A table of band gap on the k-point mesh, volume per atom and formation energy for crystals that contain iron

Using PBE+U in VASP, we obtained the band gap on the k-point mesh, volume per atom and formation energy of 13 crystals that contain iron. The table shows them. A gap below 0.1 eV counts as zero. The mean atomic mass is not a calculated result. It follows from the formula.

```
crystal	structure	gap on the k-point mesh (eV)	volume per atom (Å³)	mean atomic mass (u)	formation energy (eV/atom)
Cs2Fe2O3	I2_13	2.1	25.1	60.79	-1.492
RbFe4O5F	C2/m	0.0	12.6	37.08	-1.496
MnFe7Bi4O18	P1	1.3	14.2	52.33	-1.706
Na3Fe2BiO6	C2/m	2.1	12.5	40.47	-1.729
MnFeAs2O7	C2	1.6	13.0	33.87	-1.800
Rb2Fe2Ge2O7	Cm	1.8	13.7	41.53	-1.898
VFe3O6	R3	1.6	10.5	31.45	-1.917
Cs3FeNi2F9	P6_3/mmc	3.9	16.3	49.53	-2.672
RbK2Fe2F7	I4/mmm	3.5	16.2	34.03	-2.837
YNb2FeO8	P2/c	2.5	12.4	38.21	-2.991
La3FeO6	Cmc2_1	2.9	16.1	56.86	-3.368
Li2ZrFeF8	I-4	4.1	11.1	26.08	-3.437
Ca3FeF8	Cmcm	4.0	15.3	27.34	-3.805
```

Cs2Fe2O3 has the highest formation energy, -1.492 eV/atom. Ca3FeF8 has the lowest formation energy, -3.805 eV/atom. Formation energy and band gap on the k-point mesh mostly run in opposite directions. A higher formation energy usually comes with a smaller band gap on the k-point mesh. Compare Cs2Fe2O3 with MnFeAs2O7. The formation energy of Cs2Fe2O3 is higher, at -1.492 eV/atom against -1.800 eV/atom. But its band gap on the k-point mesh is larger, at 2.1 eV against 1.6 eV. Another exception involves Na3Fe2BiO6 and VFe3O6. Na3Fe2BiO6 has the higher formation energy, with -1.729 eV/atom compared with -1.917 eV/atom for VFe3O6. Even so, its band gap on the k-point mesh of 2.1 eV is larger than the 1.6 eV of VFe3O6. Cs2Fe2O3 and RbFe4O5F have nearly the same formation energy, -1.492 eV/atom and -1.496 eV/atom. Their band gaps on the k-point mesh differ clearly: 2.1 eV and 0.0 eV. For the 9 crystals that contain oxygen, the formation energy averages -2.044 eV/atom. The remaining crystals average -3.188 eV/atom.